Degree of spin polarisation near the Fermi level, net spin moment per atom and Fermi velocity for a set of crystals of the NiAs type

Here we look at 6 crystals of the NiAs type. For each one, the degree of spin polarisation near the Fermi level, net spin moment per atom and Fermi velocity were calculated with rSCAN, using VASP 6.6.1. A separate method, r2SCAN, was used to relax the crystal structures before these calculations were run.

| crystal | degree of spin polarisation (%) | net moment per atom (μB) | mean Fermi velocity (×10⁵ m/s) |
|---|---|---|---|
| CoNi | 72.65 | 1.231 | 3.46 |
| CoCu | 47.96 | 0.892 | 5.03 |
| MnP | 33.51 | 1.456 | 4.38 |
| MnBi | 17.97 | 1.974 | 6.83 |
| MnAs | 12.01 | 1.816 | 5.60 |
| MnSb | 3.60 | 1.861 | 5.76 |

The degree of spin polarisation near the Fermi level ranges from 3.60 % for MnSb up to 72.65 % for CoNi. As a rule, crystals with a higher Fermi velocity have a lower degree of spin polarisation near the Fermi level, though there are exceptions. Compared with MnP, CoCu has the higher Fermi velocity (5.03 ×10⁵ m/s against 4.38 ×10⁵ m/s), yet its degree of spin polarisation near the Fermi level of 47.96 % is higher than the 33.51 % of MnP. For MnP 33.51 %, MnAs 12.01 %, MnSb 3.60 %, MnBi 17.97 %, where a single element moves down its group, the degree of spin polarisation near the Fermi level does not rise or fall consistently.